Numerical experiment: bulk modulus, Young's modulus and density of crystals that contain zirconium

The following table gives the bulk modulus, Young's modulus and density of 9 crystals that contain zirconium. The values are results of SevenNet-l3i5 calculations carried out in SevenNet. Unlike the other quantities, the mean atomic mass requires no calculation beyond the formula.

| crystal | structure | mean atomic mass (u) | bulk modulus (GPa) | Young's modulus (GPa) | density (g/cm³) |
|---|---|---|---|---|---|
| Zr3Hf2Ti3N8 | P2/m | 55.39 | 251 | 320.65 | 8.2 |
| ZrRh3B2 | P6/mmm | 70.26 | 231 | 182.51 | 9.1 |
| ZrGeSn2O8 | Pm | 44.11 | 185 | 227.86 | 6.1 |
| ZrCo6Si3Ge3 | P-6m2 | 57.46 | 183 | 209.95 | 7.5 |
| ZrCo3 | Cu3Au type | 67.01 | 180 | 118.24 | 8.4 |
| Zr2TiWSi4 | Pm | 65.81 | 161 | 176.51 | 6.8 |
| ZrMoSi4 | P2 | 49.92 | 156 | 162.14 | 5.5 |
| Zr3Hf3O2 | P312 | 105.14 | 142 | 126.05 | 9.8 |
| Zr2V2SiGe | P4mm | 64.17 | 136 | 123.59 | 6.3 |

- The bulk modulus and the Young's modulus broadly go together: crystals whose bulk modulus is higher mostly have a higher Young's modulus.
- An exception is ZrCo3: its bulk modulus is higher than that of ZrMoSi4 (180 GPa against 156 GPa), yet its Young's modulus is lower (118.24 GPa against 162.14 GPa).
- A mean bulk modulus of 159 GPa is found for the 4 crystals that contain silicon, and of 198 GPa for the rest.
- No crystal in the table exceeds Zr3Hf2Ti3N8 in bulk modulus (251 GPa), and none falls below Zr2V2SiGe (136 GPa).